**A survey of band gap, effective electron mass and effective hole mass in crystals of space group R3m**

Here we compare 7 crystals of space group R3m in terms of their band gap, effective electron mass and effective hole mass. The values were computed with GFN1-xTB, using tblite 0.8.0. The crystal structures had been relaxed beforehand with PBEsol.

```
crystal	band gap (eV)	electron mass (mₑ)	hole mass (mₑ)
TiSi6C7	0.40	1.67	1.40
Si2C3	0.96	0.62	0.94
Si4SnC5	2.18	0.60	1.52
Si6GeC7	2.24	0.52	0.92
Si13Ge	0.37	0.35	0.29
Si9Ge	0.35	0.33	0.29
Si7Ge	0.31	0.31	0.29
```

The band gap is largest for Si6GeC7 (2.24 eV) and smallest for Si7Ge (0.31 eV). Crystals with a larger effective hole mass mostly show a larger band gap too, even if a few do not follow this pattern. A counterexample is provided by TiSi6C7 and Si6GeC7. With an effective hole mass of 1.40 mₑ, TiSi6C7 lies above Si6GeC7 at 0.92 mₑ, but its band gap, at 0.40 eV, is smaller than the 2.24 eV found for Si6GeC7. The 4 crystals that contain carbon have a mean band gap of 1.45 eV, the others one of 0.34 eV.